Results for crystals of three elements: Fermi velocity, maximum atomic spin moment and degree of spin polarisation near the Fermi level

This table contains calculated values of Fermi velocity, maximum atomic spin moment and degree of spin polarisation near the Fermi level for 11 crystals of three elements. The calculations used r2SCAN and were carried out in GPAW 26.7.0.

```
crystal     structure  mean Fermi velocity (×10⁵ m/s)  max. spin moment of an atom (μB)  degree of spin polarisation (%)
ZnCo2Ge       Heusler                           5.006                               0.6                               30
HfCoSi   half-Heusler                           2.300                               0.6                               67
NbCo2Ni        P4/mmm                           3.729                               0.7                               77
NaNiO2           R-3m                           1.354                               1.0                              100
NiMoSi   half-Heusler                           1.730                               1.3                               36
AlCoAg   half-Heusler                           3.845                               1.9                               60
MnInCo2       Heusler                           2.865                               3.3                               57
MnGaNi2       Heusler                           4.136                               3.6                               50
MnNi2Sb       Heusler                           4.893                               3.8                               14
MnGaPd2       Heusler                           7.739                               4.0                               18
Mg2MnIn       Heusler                           7.781                               4.0                               30
```

On the whole, Fermi velocity decreases as degree of spin polarisation near the Fermi level increases. Entries with a higher degree of spin polarisation near the Fermi level mostly show a lower Fermi velocity. Compare NbCo2Ni (degree of spin polarisation near the Fermi level 77 %, Fermi velocity 3.729 ×10⁵ m/s) with NiMoSi (degree of spin polarisation near the Fermi level 36 %, Fermi velocity 1.730 ×10⁵ m/s). Here the crystal with the higher degree of spin polarisation near the Fermi level has the higher Fermi velocity. Splitting the table into the 5 crystals that contain manganese and the remainder gives mean Fermi velocities of 5.483 ×10⁵ m/s and 2.994 ×10⁵ m/s, respectively.